The table below lists Young's modulus and bulk modulus for 12 crystals that contain lanthanum, all calculated with MACE-MPA-0 in MACE 0.3.16.

| crystal | structure | Young's modulus (GPa) | bulk modulus (GPa) |
|---|---|---|---|
| LiLaTi2O6 | P4/mmm | 226.47 | 190.28 |
| LaB5P | P4mm | 181.27 | 174.09 |
| Ba2LaNbO6 | Fm-3m | 96.85 | 122.43 |
| Sr2LaTaN4 | C2/m | 192.13 | 116.42 |
| La3TiO6 | Pm | 98.99 | 110.14 |
| LaRhSb | P-62m | 79.98 | 90.47 |
| La2LuScO6 | Pm | 104.01 | 85.16 |
| LaNbSn2O6 | C2/m | 97.53 | 80.42 |
| SrLa3Si8 | C222 | 94.06 | 72.91 |
| La2Cu2Ag | P4/mbm | 50.86 | 54.19 |
| LaTiPb | P6_3/mmc | 73.32 | 52.28 |
| Ba3LaPb2 | Immm | 29.43 | 22.01 |

LiLaTi2O6 comes out on top for Young's modulus with 226.47 GPa, while Ba3LaPb2 sits at the bottom with 29.43 GPa. In most cases a higher bulk modulus goes along with a higher Young's modulus. Ba2LaNbO6 and La2LuScO6 are a case where it does not hold. Ba2LaNbO6 has 122.43 GPa for bulk modulus and La2LuScO6 has 85.16 GPa, yet the Young's modulus of Ba2LaNbO6 is lower, at 96.85 GPa against 104.01 GPa.